The table lists the maximum zone-centre phonon frequency without LO shift and shear modulus of 7 crystals of space group C2, calculated with PET-OMat-S in UPET.

| crystal | max. phonon at Γ, no LO shift (cm⁻¹) | shear modulus (GPa) |
|---|---|---|
| Ge7SnPb6 | 192.9 | 21.9 |
| K2Hg3Ge2Se8 | 275.6 | 5.5 |
| Fe5Ni3 | 307.2 | 53.5 |
| PdPt5Si3 | 344.5 | 48.2 |
| Co6AsP | 391.4 | 52.1 |
| ScAlCdTe2S2 | 402.5 | 11.7 |
| Al2Cu2SeS3 | 419.9 | 33.6 |

No clear relation between maximum zone-centre phonon frequency without LO shift and shear modulus is evident in this table. The maximum zone-centre phonon frequency without LO shift ranges from 192.9 cm⁻¹ for Ge7SnPb6 to 419.9 cm⁻¹ for Al2Cu2SeS3.